### Calculated outward shift of the neighbours, maximum shift of a host atom and defect formation energy for point defects in crystals that contain selenium

Values of outward shift of the neighbours, maximum shift of a host atom and defect formation energy were calculated for 13 point defects in crystals that contain selenium using PET-OMAD-S in UPET 0.3.1 and are tabulated here.

| crystal | crystal structure | defect | mean outward shift of neighbours (Å) | max. shift of a host atom (Å) | defect formation energy (eV) |
|---|---|---|---|---|---|
| Sn4TeSe2S5 | Cm | Se-on-S antisite (site 3 of 4), cell of 24 atoms | 0.01 | 0.019 | 0.2 |
| Cd6TeSe2S3 | Cm | S-on-Se antisite (site 2 of 2), cell of 36 atoms | −0.09 | 0.091 | −0.1 |
| Hg2SeS | P-4m2 | Se-on-S antisite, cell of 32 atoms | 0.09 | 0.094 | 0.0 |
| Cd2SeS | R3m | S-on-Se antisite, cell of 28 atoms | −0.09 | 0.094 | −0.2 |
| Zn4TeSe2S | P-42m | Se-on-S antisite, cell of 32 atoms | 0.10 | 0.097 | 0.2 |
| CdSnTeSe | R3m | Sn-on-Se antisite, cell of 28 atoms | 0.05 | 0.157 | 1.4 |
| Pb7SeS6 | C2/m | S vacancy (site 2 of 3), cell of 27 atoms | −0.10 | 0.175 | 2.2 |
| SnPb2SeS2 | P3m1 | S-on-Pb antisite (next to 3 S and 3 Se), cell of 24 atoms | 0.04 | 0.268 | 2.1 |
| Zn7HgSe2S6 | Cm | Zn-on-S antisite (site 5 of 6), cell of 32 atoms | 0.15 | 0.289 | 4.3 |
| Ir3Te4Se4 | P-1 | Ir-on-Te antisite (site 2 of 2), cell of 33 atoms | −0.11 | 0.333 | 2.3 |
| Zn2SeS | P3m1 | Se vacancy (site 2 of 3), cell of 35 atoms | −0.34 | 0.486 | 3.4 |
| ScBiTe2Se | – | Bi vacancy, sheet, cell of 19 atoms | 0.01 | 0.566 | 1.4 |
| SnPbSeS | R3m | S-on-Sn antisite, cell of 28 atoms | 0.23 | 0.728 | 1.7 |

Crystals with a larger maximum shift of a host atom tend to have a higher defect formation energy as well, though not without exception. Compare the S-on-Sn antisite in SnPbSeS and the Zn-on-S antisite in Zn7HgSe2S6: the maximum shift of a host atom is 0.728 Å for the S-on-Sn antisite in SnPbSeS and 0.289 Å for the Zn-on-S antisite in Zn7HgSe2S6, so the S-on-Sn antisite in SnPbSeS has the larger maximum shift of a host atom. Its defect formation energy is nevertheless lower, at 1.7 eV against 4.3 eV. At 0.728 Å, the maximum shift of a host atom of the S-on-Sn antisite in SnPbSeS is the largest in the set. The maximum shift of a host atom of the Se-on-S antisite in Sn4TeSe2S5, 0.019 Å, is the smallest. Crystals that contain cadmium, 3 in total, average 0.114 Å in maximum shift of a host atom, compared with 0.305 Å for the remaining ones.